The following table gathers 10 sheets that contain tellurium. For each of them, the interlayer binding energy, mean nearest-neighbour distance and band gap were obtained by calculation with rev-vdW-DF2 in VASP 6.6.1.

```
crystal                               form  binding energy of the two layers (J/m²)  mean nearest-neighbour distance (Å)  band gap (eV)
CoTe2              turned 180°, Te over Te                                     0.43                                2.532           0.00
Cr2TeSe2     parallel, Te over a deeper Se                                     0.38                                2.581           0.00
MoTeSe          parallel, Te over a hollow                                     0.37                                2.610           0.79
MoTe2           parallel, Te over a hollow                                     0.36                                2.730           0.98
PtTe                  parallel, Te over Te                                     0.35                                2.618           0.00
GeSb2Te4           turned 180°, Te over Sb                                     0.35                                2.984           0.00
SnSb2Te4           turned 180°, Te over Sb                                     0.34                                3.076           0.39
Ga2TeSe      turned 180°, Te over a hollow                                     0.25                                2.522           0.81
WTeSe              turned 180°, Se over Te                                     0.24                                2.615           0.83
Sc2GeTe2Se2           parallel, Se over Te                                     0.19                                2.721           0.00
```

Between the band gap and the interlayer binding energy no clear relation can be seen in this table.